**Films that contain aluminium: ionisation energy and minimum direct gap**

Below are 17 films that contain aluminium. We calculated their ionisation energy and minimum direct gap with LDA, using CP2K. Structure relaxation was a separate step. It used another method, r2SCAN.

```
crystal          crystal structure    film  ionisation energy (eV)  minimum direct gap (eV)
AlInBSb3(010)                   Cm   8.3 Å                     4.9                      0.4
AlGa3P2N2(010)                  Cm   5.3 Å                     5.6                      0.8
Al4SbAs3(010)                   Cm  10.3 Å                     5.3                      1.0
Al2AsN(010)                     Cm   5.4 Å                     4.9                      1.1
ScAlN2(110)                 P4/mmm  10.7 Å                     3.9                      1.2
AlInAs2(100)                Pmn2_1   8.3 Å                     5.3                      1.3
Al2GaInSb4(010)                 Cm   4.4 Å                     5.2                      1.4
AlInO3(11-20)                  R3m   8.1 Å                     6.8                      1.5
Al2GaInN4(010)                  Cm   6.5 Å                     5.9                      1.6
Al2In2BP5(010)                  Cm   3.8 Å                     5.8                      1.8
AlGa2As3(11-20)               P3m1   4.0 Å                     5.4                      1.8
GaAlN2(11-20)                  R3m   7.8 Å                     5.8                      1.9
AlBN2(11-20)                  P3m1   4.3 Å                     5.2                      1.9
Al5GaN6(10-10)                P31m   9.4 Å                     6.0                      2.9
AlN(110)               zinc blende   9.3 Å                     5.8                      3.0
Al2O3(100)                    C2/m  11.5 Å                     7.2                      4.6
Cs3AlF6(110)                 Fm-3m  13.0 Å                     6.5                      4.9
```

- The minimum direct gap is largest for Cs3AlF6(110) (4.9 eV) and smallest for AlInBSb3(010) (0.4 eV).
- Crystals with a higher ionisation energy tend to have a larger minimum direct gap as well.
- The trend is not strict. For AlInO3(11-20) the ionisation energy is 6.8 eV, for AlN(110) it is 5.8 eV. So AlInO3(11-20) has the higher ionisation energy. But the minimum direct gap of AlInO3(11-20) (1.5 eV) is smaller than that of AlN(110) (3.0 eV).
- Split the table into two groups. The 3 crystals that contain antimony have a mean minimum direct gap of 0.9 eV. The rest have a mean of 2.2 eV.